Debye temperature and volume per atom for a set of crystals of space group Cc

For each of 9 crystals of space group Cc, Debye temperature and volume per atom are given. These were obtained with PBEsol, run in the unnamed code.

```
crystal,elastic Debye temperature (K),volume per atom (Å³)
TiSiN2O,546.67,14.090
ZrSiN2O,493.31,15.318
HfSiN2O,414.26,15.104
Ga2InAsP2,344.99,22.528
CuGe2As3,300.91,21.820
In3AsP2,273.37,26.277
GaInTeS2,191.92,28.128
In2SeS2,182.63,26.381
In2TeS2,178.95,28.726
```

The highest Debye temperature is found for TiSiN2O (546.67 K), the lowest for In2TeS2 (178.95 K). A higher Debye temperature mostly goes with a smaller volume per atom here. Compare ZrSiN2O (Debye temperature 493.31 K, volume per atom 15.318 Å³) with HfSiN2O (Debye temperature 414.26 K, volume per atom 15.104 Å³). ZrSiN2O has the higher Debye temperature, yet the larger volume per atom. The 3 crystals that contain oxygen have a mean Debye temperature of 484.75 K, the others a mean of 245.46 K. A steady fall in Debye temperature is seen as one element moves down its group: TiSiN2O 546.67 K, ZrSiN2O 493.31 K, HfSiN2O 414.26 K.